### Band gap and effective hole mass of crystals that contain tantalum, a worked exercise

Here 7 crystals that contain tantalum are set out with their band gap and effective hole mass. None of these figures is measured: each was computed with PBE in GPAW 26.7.0. All geometries were taken from earlier relaxations with LDA.

| crystal | band gap (eV) | hole mass (mₑ) |
|---|---|---|
| NaLiTa2O6 (R3) | 3.48 | 2.4 |
| Cs2RbTaSe8 (I-42m) | 0.62 | 1.1 |
| Cs2RbTaS8 (I-42m) | 0.95 | 1.5 |
| NaLiTaNbO6 (R3) | 3.28 | 2.5 |
| Li2TaNbO6 (P4/mmm) | 1.70 | 1.7 |
| TaPb2BiO6 (Fm-3m) | 0.34 | 0.3 |
| Ba2TaBiO6 (Fm-3m) | 2.53 | 0.4 |

The band gap and the effective hole mass broadly rise together: the crystals with a larger band gap are, for the most part, those with a larger effective hole mass. Compare Ba2TaBiO6 with Cs2RbTaS8. The band gap of Ba2TaBiO6 is larger (2.53 eV against 0.95 eV), while its effective hole mass is smaller (0.4 mₑ against 1.5 mₑ).